# Results for crystals of space group P3m1 that contain selenium: density, mean nearest-neighbour distance and formation energy

The following values are calculated, not measured: density, mean nearest-neighbour distance and formation energy for 18 crystals of space group P3m1 that contain selenium, obtained with PBEsol in VASP 6.6.1. Unlike the other columns, the mean atomic mass is taken from the formula rather than from any calculation.

| crystal | density (g/cm³) | mean nearest-neighbour distance (Å) | formation energy (eV/atom) | mean atomic mass (u) |
|---|---|---|---|---|
| MgCu5Se3S3 | 4.9 | 2.27 | -0.33 | 56.3 |
| Zn5CdSe2S4 | 4.7 | 2.35 | -0.72 | 60.5 |
| Zn4Hg2SeS5 | 5.8 | 2.38 | -0.55 | 75.2 |
| Mg4TeSeS2 | 3.0 | 2.51 | -1.18 | 46.0 |
| ZnHg3Se2S2 | 7.2 | 2.51 | -0.28 | 111.2 |
| Mg2ZnCdSe4 | 4.4 | 2.53 | -0.90 | 67.8 |
| ZnCd5Se4S2 | 5.3 | 2.54 | -0.58 | 84.0 |
| Mg5HgTeSe5 | 4.2 | 2.60 | -0.97 | 70.4 |
| Zn5HgTe5Se | 6.1 | 2.60 | -0.36 | 103.7 |
| Mg3TeSe2 | 3.5 | 2.60 | -1.07 | 59.7 |
| Cd6Se5S | 5.5 | 2.61 | -0.56 | 91.8 |
| Zn2Cd4Te3Se3 | 5.7 | 2.61 | -0.45 | 100.0 |
| MgCdHg8Se10 | 7.3 | 2.65 | -0.33 | 126.6 |
| HgCdSe2 | 6.8 | 2.65 | -0.37 | 117.7 |
| Cd3HgTe2SeS | 6.2 | 2.65 | -0.38 | 113.0 |
| Cd5HgTeSe5 | 6.1 | 2.66 | -0.46 | 107.1 |
| Zr2HfPb3Se9 | 6.5 | 2.66 | -0.82 | 112.9 |
| GeSn2Te2Se | 6.4 | 2.94 | -0.26 | 107.4 |

- The highest density in the table belongs to MgCdHg8Se10 (7.3 g/cm³), and the lowest to Mg4TeSeS2 (3.0 g/cm³).
- On the whole, the density follows the mean atomic mass: where the mean atomic mass is higher, the density is usually higher too.
- This does not hold for Mg5HgTeSe5 and MgCu5Se3S3. Although the mean atomic mass of Mg5HgTeSe5 is higher (70.4 u compared with 56.3 u), its density is lower (4.2 g/cm³ compared with 4.9 g/cm³).
- Although its atoms are heavier, Mg5HgTeSe5 is the less dense of the two. The reason is its larger volume per atom, 27.753 Å³ compared with 19.164 Å³ for MgCu5Se3S3, since density is mean atomic mass over volume per atom.
- Of the crystals listed, 6 contain magnesium. Their mean density is 4.5 g/cm³, while the others have a mean of 6.0 g/cm³.